**Calculated band gap and volume per atom for crystals that contain yttrium**

The table below lists the band gap and volume per atom of 10 crystals that contain yttrium, all calculated with LDA in GPAW 26.7.0.

```
crystal	structure	band gap (eV)	volume per atom (Å³)
YTaSiGeO8	I-4	3.5	9.984
YGaN2	R-3m	1.4	11.500
Y2CN2O2	P-3m1	3.8	13.202
CeYCo4Si4	C2/m	0.0	14.154
YZnAgP2	P3m1	0.2	18.116
YAl2	cubic Laves	0.0	19.288
Y2AgAu	Heusler	0.0	21.840
YPtSb	half-Heusler	0.5	22.578
YZn	rock salt	0.0	23.727
Y3In2Ag	P-3m1	0.0	23.917
```

As a rule, though not a strict one, the crystals with a larger volume per atom are those with a smaller band gap. One exception is YPtSb compared with CeYCo4Si4. Although the volume per atom of YPtSb is larger, at 22.578 Å³ against 14.154 Å³, its band gap of 0.5 eV is larger than the 0.0 eV of CeYCo4Si4. As a rule, LDA gives volumes a little smaller than measurement, so the densities it gives are a little too high.